This table covers 11 crystals that contain platinum. Their mean nearest-neighbour distance and maximum zone-centre phonon frequency without LO shift were calculated in LAMMPS at the EAM level.

| crystal | structure | mean nearest-neighbour distance (Å) | max. phonon at Γ, no LO shift (cm⁻¹) |
|---|---|---|---|
| Al6CoPt3 | P3m1 | 2.546 | 340.5 |
| Fe3Co10Pt | P3m1 | 2.498 | 311.3 |
| Fe2Co7Pt | P3m1 | 2.498 | 309.0 |
| Fe3CoNiPt | P3m1 | 2.424 | 295.6 |
| Fe5Co4Ni3Pt2 | P4mm | 2.444 | 291.2 |
| Co2Ni6Pd3Pt | Pmm2 | 2.544 | 280.1 |
| Co3PdPt2 | P3m1 | 2.578 | 279.3 |
| AlCuPt6 | P4/mmm | 2.707 | 277.4 |
| NiCu5AgPt | Pmm2 | 2.543 | 261.5 |
| PdPt2 | P-3m1 | 2.744 | 176.8 |
| PdPt2 | CdI2 type | 2.744 | 176.8 |

The mean nearest-neighbour distance of Al6CoPt3 is 2.546 Å and that of NiCu5AgPt is 2.543 Å, nearly equal, but the maximum zone-centre phonon frequencies without LO shift differ clearly, 340.5 cm⁻¹ versus 261.5 cm⁻¹. Across the table, mean nearest-neighbour distance and maximum zone-centre phonon frequency without LO shift mostly move in opposite directions, a larger mean nearest-neighbour distance usually meaning a lower maximum zone-centre phonon frequency without LO shift. Al6CoPt3 runs against this trend: its mean nearest-neighbour distance is larger than that of Fe5Co4Ni3Pt2 (2.546 Å against 2.444 Å), yet its maximum zone-centre phonon frequency without LO shift, at 340.5 cm⁻¹, is higher than the 291.2 cm⁻¹ of Fe5Co4Ni3Pt2. A further case is Fe3Co10Pt against Fe3CoNiPt. With 2.498 Å, Fe3Co10Pt has the larger mean nearest-neighbour distance (against 2.424 Å), but its maximum zone-centre phonon frequency without LO shift is higher, at 311.3 cm⁻¹ compared with 295.6 cm⁻¹. Calculations of this kind do not show whether all of these crystals can be made, and some exist only on paper.